Below are 11 crystals of the CsCl type. For each, elastic constant C12, volume per atom and Young's modulus were computed with LDA in GPAW.

```
crystal  C12 (GPa)  volume per atom (Å³)  Young's modulus (GPa)
VMn            144                  11.1                 338.78
AlCo           153                  11.0                 308.68
AlRu           169                  12.9                 304.63
RuGe           148                  13.2                 227.83
FeRh           191                  12.6                 208.67
ScRu           113                  15.4                 160.38
VFe            243                  11.1                 150.72
InPd           140                  16.6                  95.89
HfCu           143                  15.8                  91.43
HfPt           198                  17.4                  87.62
CdAu           134                  17.7                  49.38
```

Crystals with a higher Young's modulus tend to have a smaller volume per atom. Compare RuGe with VFe. The Young's modulus is 227.83 GPa for RuGe and 150.72 GPa for VFe. The volume per atom is 13.2 Å³ and 11.1 Å³. So RuGe has the higher Young's modulus and yet the larger volume per atom. Volumes from LDA tend to be slightly too small, so densities come out slightly high.